Calculated maximum zone-centre phonon frequency without LO shift, density, band gap and mean nearest-neighbour distance of crystals that contain tin

The table lists the maximum zone-centre phonon frequency without LO shift, density, band gap and mean nearest-neighbour distance of 9 crystals that contain tin, calculated with PBEsol in Quantum ESPRESSO 7.5.

```
crystal	max. phonon at Γ, no LO shift (cm⁻¹)	density (g/cm³)	band gap (eV)	mean nearest-neighbour distance (Å)
HfSnO3 (R3m)	595	8.1	2.656	2.06
GeSnS4 (I-4)	385	3.5	1.975	2.26
HfGe2SnO8 (Cmmm)	796	7.3	1.786	1.93
Ge3SnO8 (P2)	770	6.5	1.642	1.89
Ge3SnO8 (Cmmm)	804	6.4	1.194	1.91
PtSnO4 (P2/m)	753	9.1	0.463	2.01
NaCuSnN2 (P-4m2)	422	5.0	0.000	2.24
MgSnN2 (P3m1)	661	5.0	0.000	2.05
MgNi2Sn (Heusler)	289	7.7	0.000	2.64
```

Sorting by mean nearest-neighbour distance gives no clear ordering of the band gap. With a mean nearest-neighbour distance of 2.26 Å for GeSnS4 and 2.24 Å for NaCuSnN2, the two are almost equal in mean nearest-neighbour distance. Their band gap, at 1.975 eV and 0.000 eV, is not. Mean band gap: 1.548 eV for the 5 crystals that contain oxygen, 0.494 eV for the rest.